Crystals with the half-Heusler structure that contain phosphorus: density, band gap and volume per atom

The table below lists the density, band gap and volume per atom of 7 crystals with the half-Heusler structure that contain phosphorus, all calculated with LDA in ABINIT 10.8.3.

```json
[
  {"crystal": "LiZnP", "density (g/cm³)": 3.9, "band gap (eV)": 1.088, "volume per atom (Å³)": 14.61},
  {"crystal": "ZrCoP", "density (g/cm³)": 6.9, "band gap (eV)": 1.307, "volume per atom (Å³)": 14.62},
  {"crystal": "TaRuP", "density (g/cm³)": 10.9, "band gap (eV)": 0.420, "volume per atom (Å³)": 15.87},
  {"crystal": "LiCdP", "density (g/cm³)": 4.7, "band gap (eV)": 0.686, "volume per atom (Å³)": 17.67},
  {"crystal": "MgAgP", "density (g/cm³)": 5.1, "band gap (eV)": 0.000, "volume per atom (Å³)": 17.85},
  {"crystal": "InIrP", "density (g/cm³)": 10.4, "band gap (eV)": 0.000, "volume per atom (Å³)": 17.94},
  {"crystal": "CaAuP", "density (g/cm³)": 7.2, "band gap (eV)": 0.000, "volume per atom (Å³)": 20.69}
]
```

As a rule, though with exceptions, the volume per atom is smaller where the band gap is larger. Compare ZrCoP and LiZnP: ZrCoP has a band gap of 1.307 eV and LiZnP one of 1.088 eV, so ZrCoP has the larger band gap. Its volume per atom is larger, though: 14.62 Å³ for ZrCoP, 14.61 Å³ for LiZnP. The largest volume per atom belongs to CaAuP (20.69 Å³), the smallest to LiZnP (14.61 Å³). Expect the densities here to be slightly high: LDA usually puts volumes a bit below measured values.